**Crystals that contain zinc: elastic constant C12 and volume per atom**

Calculated values of the elastic constant C12 and volume per atom follow for 8 crystals that contain zinc. The method is AM05, and the program is VASP 6.6.1. The mean atomic mass requires no calculation beyond the formula.

| crystal | structure | C12 (GPa) | volume per atom (Å³) | mean atomic mass (u) |
|---|---|---|---|---|
| Zn2SeS | P-4m2 | 30.52 | 20.939 | 60.45 |
| Zn3Te2Se | P3m1 | 33.99 | 26.331 | 88.39 |
| Zn3CdTe4 | P-43m | 35.93 | 29.749 | 102.37 |
| ZnS | wurtzite | 55.74 | 19.406 | 48.72 |
| ZnS | zinc blende | 60.94 | 19.402 | 48.72 |
| ZnWPb2O6 | Fm-3m | 123.72 | 12.637 | 75.96 |
| ZnO | zinc blende | 127.95 | 11.907 | 40.69 |
| ZnCu | CsCl type | 129.20 | 12.361 | 64.46 |

Highest value of elastic constant C12: ZnCu, 129.20 GPa. Lowest value: Zn2SeS, 30.52 GPa. The elastic constant C12 tends to fall as the volume per atom rises. An exception: Zn3CdTe4, with a larger volume per atom than Zn2SeS (29.749 Å³ against 20.939 Å³), has an elastic constant C12 of 35.93 GPa, which is higher than the 30.52 GPa of Zn2SeS. The 3 crystals that contain sulfur have a mean elastic constant C12 of 49.07 GPa. The others have a mean of 90.16 GPa.